The table lists layer spacing, mean nearest-neighbour distance and energy above the bulk for 14 sheets that contain sulfur. All values were calculated with SevenNet-l3i5+D3(BJ) in SevenNet.

| crystal | form | layer spacing (Å) | mean nearest-neighbour distance (Å) | energy above the bulk (J/m²) |
|---|---|---|---|---|
| LuNbS6 | 2 layers | 8.768 | 2.32 | 0.43 |
| GaBiCS | 3 layers | 7.688 | 2.18 | 0.37 |
| MoSeS | 2 layers | 6.175 | 2.45 | 0.54 |
| AgSO3F | 2 layers | 5.606 | 1.62 | 0.35 |
| GaInS2 | 3 layers | 7.903 | 2.44 | 0.27 |
| MgAlGaS4 | 2 layers | 11.879 | 2.34 | 0.59 |
| Bi2Se2S | 2 layers | 9.390 | 2.88 | 0.40 |
| ZrHf2S6 | 2 layers | 5.796 | 2.54 | 0.40 |
| HfTiS4 | 2 layers | 5.667 | 2.45 | 0.48 |
| Ga2SeS | 2 layers | 7.857 | 2.37 | 0.31 |
| SnS2 | 3 layers | 5.887 | 2.58 | 0.33 |
| GaS | 2 layers | 7.647 | 2.34 | 0.30 |
| ZrS2 | 3 layers | 5.766 | 2.57 | 0.41 |
| WMoS4 | 2 layers | 6.027 | 2.40 | 0.56 |

The largest mean nearest-neighbour distance in the table is that of Bi2Se2S, 2.88 Å. The smallest is that of AgSO3F, 1.62 Å. No clear tendency links the mean nearest-neighbour distance to the layer spacing in these data. LuNbS6 and MgAlGaS4 stand close together in mean nearest-neighbour distance, at 2.32 Å and 2.34 Å. In layer spacing they are clearly apart, at 8.768 Å and 11.879 Å.